**Results for crystals that contain potassium: band gaps**

For 14 crystals that contain potassium, the band gaps were computed at the LDA level in Quantum ESPRESSO and are listed here. Before these calculations, all structures had already been relaxed with PBE. The mean atomic mass in the table was taken from the formula, not calculated. It was not shown by these calculations that all the crystals can be made. Some of them are only on paper.

| crystal | structure | band gap (eV) | mean atomic mass (u) |
|---|---|---|---|
| KNO3 | R3m | 2.87 | 20.2 |
| K3NbO8 | I-42m | 2.71 | 28.2 |
| KNi2Hg9 | P6/mmm | 0.00 | 163.5 |
| K2Te | antifluorite | 1.89 | 68.6 |
| KFe2Hg9 | P6/mmm | 0.00 | 163.0 |
| KCo2Hg9 | P6/mmm | 0.00 | 163.5 |
| K2CdSe2O6 | R-3m | 3.34 | 40.4 |
| KNaZn2F6 | Fm-3m | 3.25 | 30.7 |
| K2TaSbO6 | Fm-3m | 2.18 | 47.7 |
| KNa2S3 | Amm2 | 0.90 | 30.2 |
| RbK3Te4Se | R3m | 0.89 | 88.0 |
| KZnF3 | cubic perovskite | 3.44 | 32.3 |
| RbK3Te4Se | Imm2 | 0.85 | 88.0 |
| K2TaNbO6 | R3m | 2.20 | 44.8 |

Crystals with a larger band gap mostly had a lower mean atomic mass, though not in every case. The trend did not hold for K2CdSe2O6 and K3NbO8: K2CdSe2O6 had the larger band gap (3.34 eV, against 2.71 eV for K3NbO8), but its mean atomic mass, 40.4 u, was higher than that of K3NbO8, 28.2 u. KZnF3 and KNO3 also went against the trend: KZnF3 had the larger band gap (3.44 eV against 2.87 eV), yet its mean atomic mass was higher than that of KNO3 (32.3 u against 20.2 u). The band gap hardly separated KNa2S3 (0.90 eV) from RbK3Te4Se (R3m) (0.89 eV). The mean atomic mass did: 30.2 u for KNa2S3, 88.0 u for RbK3Te4Se (R3m). The 3 crystals that contain mercury had a mean band gap of 0.00 eV, the others one of 2.23 eV.